## Calculated maximum gap near the Fermi level, defect formation energy, maximum shift of a host atom and outward shift of the neighbours for nitrogen vacancies

The 16 nitrogen vacancies in the following table were each treated with PBEsol in VASP, and the table shows the calculated maximum gap near the Fermi level, defect formation energy, maximum shift of a host atom and outward shift of the neighbours.

| crystal | crystal structure | defect | max. gap near the Fermi level (eV) | defect formation energy (eV) | max. shift of a host atom (Å) | mean outward shift of neighbours (Å) |
|---|---|---|---|---|---|---|
| AlGaInN3 | P3m1 | N vacancy (next to 1 Al and 3 In), cell of 35 atoms | 1.0 | 1.799 | 0.210 | -0.066 |
| HfSi5N8 | I-4 | N vacancy (next to 2 Si), cell of 27 atoms | 1.1 | 3.077 | 0.329 | -0.049 |
| GaIn3N4 | P3m1 | N vacancy (site 3 of 4), cell of 31 atoms | 0.7 | 2.206 | 0.333 | -0.004 |
| Sc3AlN4 | C2/m | N vacancy (next to 2 Al and 4 Sc), cell of 47 atoms | 0.4 | 3.246 | 0.124 | 0.081 |
| Sc2AlGaN4 | P3m1 | N vacancy (next to 1 Al and 3 Sc), cell of 31 atoms | 1.3 | 4.244 | 0.058 | -0.043 |
| Al2Ga3InN6 | R3 | N vacancy (site 1 of 4), cell of 23 atoms | 2.0 | 4.209 | 0.088 | -0.013 |
| Al5InN6 | P3m1 | N vacancy (site 3 of 6), cell of 47 atoms | 1.4 | 5.270 | 0.056 | 0.027 |
| YAl2N3 | Cmc2_1 | N vacancy (5-fold site), cell of 35 atoms | 1.4 | 4.811 | 0.179 | 0.043 |
| Sc3InN4 | P4/mmm | N vacancy (next to 6 Sc), cell of 31 atoms | 0.5 | 3.853 | 0.103 | 0.077 |
| Sc5Al3N8 | P-6m2 | N vacancy (site 2 of 5), cell of 47 atoms | 0.8 | 4.013 | 0.133 | 0.037 |
| Sc2Al3InN6 | Cm | N vacancy (next to 2 Al, 2 In and 2 Sc), cell of 35 atoms | 1.1 | 2.881 | 0.180 | 0.018 |
| Sc4InN5 | R-3m | N vacancy (site 1 of 3), cell of 29 atoms | 0.6 | 3.638 | 0.102 | 0.099 |
| Al3NO3 | R-3m | N vacancy, cell of 55 atoms | 2.8 | 6.099 | 0.055 | -0.004 |
| YSc2In2N5 | Cm | N vacancy (next to 3 In and 3 Sc), cell of 29 atoms | 0.6 | 2.333 | 0.161 | 0.051 |
| YSc3InN5 | Cm | N vacancy (next to 2 In and 4 Sc), cell of 29 atoms | 0.4 | 2.307 | 0.157 | 0.057 |
| ScGaN2 | R-3m | N vacancy, cell of 27 atoms | 0.7 | 3.362 | 0.059 | 0.046 |

- Of the crystals in the table, the N vacancy in Al3NO3 has the highest defect formation energy (6.099 eV) and the N vacancy in AlGaInN3 the lowest defect formation energy (1.799 eV).
- Crystals with a larger maximum shift of a host atom tend to have a lower defect formation energy, although the trend is not perfect.
- The N vacancy in YAl2N3 and the N vacancy in ScGaN2 go against this tendency. The maximum shift of a host atom is larger for the N vacancy in YAl2N3 (0.179 Å) than for the N vacancy in ScGaN2 (0.059 Å), whereas the defect formation energy of the N vacancy in YAl2N3, 4.811 eV, is higher than that of the N vacancy in ScGaN2, 3.362 eV.
- The mean defect formation energy is 4.064 eV among the 9 crystals that contain aluminium and 2.968 eV among the remainder.
- Compare the N vacancy in YAl2N3 and the N vacancy in Sc2Al3InN6. Their maximum shifts of a host atom are close, 0.179 Å and 0.180 Å, yet their defect formation energies are not: 4.811 eV for the N vacancy in YAl2N3 against 2.881 eV for the N vacancy in Sc2Al3InN6.

Only neutral defects are included, and the energies assume that atoms are exchanged with the pure elements.